# Calculated band gap and density of crystals of space group I4/mmm that contain oxygen

Set: 9 crystals of space group I4/mmm that contain oxygen. Quantities: band gap and density. Source: r2SCAN calculations in VASP. The column of mean atomic mass needs no calculation. The formula fixes it.

| crystal | band gap (eV) | density (g/cm³) | mean atomic mass (u) |
|---|---|---|---|
| CaO2 | 3.48 | 3.31 | 24 |
| Ba4Hf2TiSnO12 | 3.36 | 7.53 | 63 |
| Mg6CdO7 | 2.06 | 4.39 | 26 |
| CsRbK2Nb4O12 | 1.84 | 5.42 | 43 |
| Ba2GaFeO4F2 | 0.45 | 6.37 | 50 |
| Mg4Bi2O | 0.24 | 6.25 | 76 |
| Zn2SnO3 | 0.00 | 6.68 | 50 |
| Sr2VO4 | 0.00 | 5.24 | 41 |
| RbO2 | 0.00 | 3.39 | 39 |

The mean atomic mass and the band gap show no clear relation in this table.